The table lists the Fermi velocity and density of states near the Fermi level of 7 crystals of space group P4/mmm, calculated with r2SCAN in GPAW 26.7.0. Structural relaxation was done separately, with PBEsol, prior to these calculations. Mean atomic mass is derived from the formula, not from the calculations.

| crystal | mean Fermi velocity (×10⁵ m/s) | DOS within 0.2 eV of the Fermi level (states/eV per atom) | mean atomic mass (u) |
|---|---|---|---|
| FeNi | 5.678 | 0.55 | 57.27 |
| Ga2SbP | 8.354 | 0.50 | 73.05 |
| NaPb | 11.137 | 0.43 | 115.09 |
| CuW | 4.932 | 0.77 | 123.69 |
| RbBi | 10.689 | 0.36 | 147.22 |
| Hg2TeSe | 6.641 | 0.49 | 151.94 |
| AgBi | 12.212 | 0.37 | 158.43 |

- Crystals with a higher Fermi velocity mostly have a lower density of states near the Fermi level.
- Ga2SbP departs from the tendency relative to Hg2TeSe: a higher Fermi velocity (8.354 ×10⁵ m/s against 6.641 ×10⁵ m/s) with a higher density of states near the Fermi level (0.50 states/eV per atom against 0.49 states/eV per atom).
- The Fermi velocity is highest for AgBi, at 12.212 ×10⁵ m/s, and lowest for CuW, at 4.932 ×10⁵ m/s.